**Table of densities for crystals of space group P3m1 that contain antimony**

This table collects calculated densities for 9 crystals of space group P3m1 that contain antimony, obtained with r2SCAN+rVV10 in the unnamed code. The mean atomic mass is not a calculated result but follows from the formula.

```
crystal,mean atomic mass (u),density (g/cm³)
Al3GaSbN3,39.31,4.5
GeBiSb3S7,72.61,5.0
AlGaSbN,58.12,5.1
Sc5SbTe7Se2,93.18,5.3
GaInSb2,107.02,5.6
ScGe2SbTe5,105.55,6.1
Ga5SbTe7Se2,101.43,6.3
Ga2GeSb2Te7,112.40,6.4
GeBi3SbSe7,114.51,6.9
```

Of all entries, GeBi3SbSe7 has the highest density, 6.9 g/cm³, and Al3GaSbN3 the lowest, 4.5 g/cm³. The density generally follows the mean atomic mass: a higher mean atomic mass mostly comes with a higher density. The tendency does not hold for GaInSb2 and Ga5SbTe7Se2. With 107.02 u against 101.43 u, GaInSb2 leads in mean atomic mass, while its density of 5.6 g/cm³ is lower than the 6.3 g/cm³ of Ga5SbTe7Se2. GaInSb2 is less dense than Ga5SbTe7Se2 even though its atoms are heavier. The reason is the volume per atom: 31.5 Å³ for GaInSb2 against 26.7 Å³ for Ga5SbTe7Se2. Density is mean atomic mass divided by volume per atom, so the extra volume outweighs the extra mass. Averaged over the 4 crystals that contain germanium, the density is 6.1 g/cm³, compared with 5.4 g/cm³ for the rest.